# Crystals that contain rubidium: volume per atom, band gap and effective electron mass

VASP calculations with PBE gave the volume per atom, band gap and effective electron mass of the 9 crystals that contain rubidium tabulated below.

```
crystal       structure  volume per atom (Å³)  band gap (eV)  electron mass (mₑ)
RbSb2S4             P-1                 29.87           1.35                 0.8
RbLi3O2           P-3m1                 20.96           1.89                 0.5
Rb3KPd6Te8           C2                 32.79           0.47                 0.5
RbKPd3Te4          Fdd2                 32.33           0.44                 0.5
CsRbSnBr4Cl2      I-4m2                 36.62           1.56                 0.5
RbLiTa2O6          Pmm2                 13.21           2.20                 0.5
RbF           rock salt                 23.66           5.51                 0.5
Rb2LiAu3          P-3m1                 33.72           0.30                 0.4
RbNaAu6S4            Cm                 27.44           1.06                 0.4
```

Band gap and volume per atom tend to run opposite ways: a larger band gap mostly means a smaller volume per atom. The tendency fails for CsRbSnBr4Cl2 compared with RbKPd3Te4: band gap 1.56 eV against 0.44 eV, yet volume per atom 36.62 Å³ against 32.33 Å³, so its volume per atom is larger despite its larger band gap. Mean volume per atom: 22.63 Å³ for the 3 crystals that contain lithium, 30.45 Å³ for the rest. CsRbSnBr4Cl2 has the largest volume per atom in the table (36.62 Å³), RbLiTa2O6 the smallest volume per atom (13.21 Å³).